Table below has 17 point defects in crystals that contain selenium. Columns: outward shift of the neighbours, defect formation energy and maximum shift of a host atom. All values calculated with MACE-MPA-0+D3(BJ) in MACE 0.3.16.

| crystal | crystal structure | defect | mean outward shift of neighbours (Å) | defect formation energy (eV) | max. shift of a host atom (Å) |
|---|---|---|---|---|---|
| GaIn3Se4 | P3m1 | In vacancy (site 3 of 3), cell of 31 atoms | -0.77 | 2.170 | 1.37 |
| Ga3InSe4 | P3m1 | Ga vacancy (site 2 of 3), cell of 31 atoms | -0.58 | 1.972 | 1.21 |
| Ga4Se3S | P3m1 | Ga vacancy (site 1 of 4), cell of 31 atoms | -0.56 | 2.467 | 1.10 |
| SiSe2 | Ibam | Si vacancy, +1.5% biaxial strain in the (100) plane, cell of 35 atoms | -0.40 | 1.666 | 0.50 |
| Cd3SeS2 | P3m1 | Se vacancy, cell of 23 atoms | -0.35 | 2.659 | 0.61 |
| Zn3Cd3TeSe3S2 | P31m | Cd vacancy, cell of 35 atoms | -0.27 | 2.071 | 0.42 |
| GeSb2Te2Se2 | – | Se vacancy (6-fold site), sheet, cell of 27 atoms | -0.16 | 1.444 | 0.23 |
| WMoSe2S2 | Cm | S vacancy (site 3 of 4), cell of 23 atoms | -0.09 | 3.333 | 0.15 |
| Bi3Te2Se | P3m1 | Bi vacancy (site 2 of 6), cell of 35 atoms | -0.07 | 1.269 | 0.24 |
| Al8Se7S | Cm | S-on-Se antisite (site 1 of 7), cell of 32 atoms | -0.06 | -0.400 | 0.06 |
| Bi2SeO5 | Aem2 | O vacancy (site 4 of 6), cell of 31 atoms | -0.06 | 2.621 | 0.33 |
| AlGaCu2Se4 | I-4 | Ga-on-Al antisite, cell of 40 atoms | 0.03 | 0.546 | 0.03 |
| Zn2HgTe2Se | P3m1 | Hg-on-Te antisite (next to 4 Zn), cell of 24 atoms | 0.11 | 2.295 | 0.18 |
| Th2SeN2 | I4/mmm | N vacancy, cell of 24 atoms | 0.11 | 3.524 | 0.11 |
| GaInTeSe | R3m | Te-on-In antisite, +1% biaxial strain in the (0001) plane, cell of 28 atoms | 0.15 | 1.793 | 0.28 |
| Hf5Se9S | P3m1 | Se vacancy (site 3 of 9), cell of 44 atoms | 0.22 | 3.154 | 0.25 |
| HfSe2 | CdI2 type | Se vacancy, −0.5% biaxial strain in the (0001) plane, cell of 26 atoms | 0.26 | 2.859 | 0.26 |

Defect formation energy runs from -0.400 eV for the S-on-Se antisite in Al8Se7S up to 3.524 eV for the N vacancy in Th2SeN2. Sorting by outward shift of the neighbours says little about defect formation energy here. Defects: neutral. Energies: atoms exchanged with the pure elements.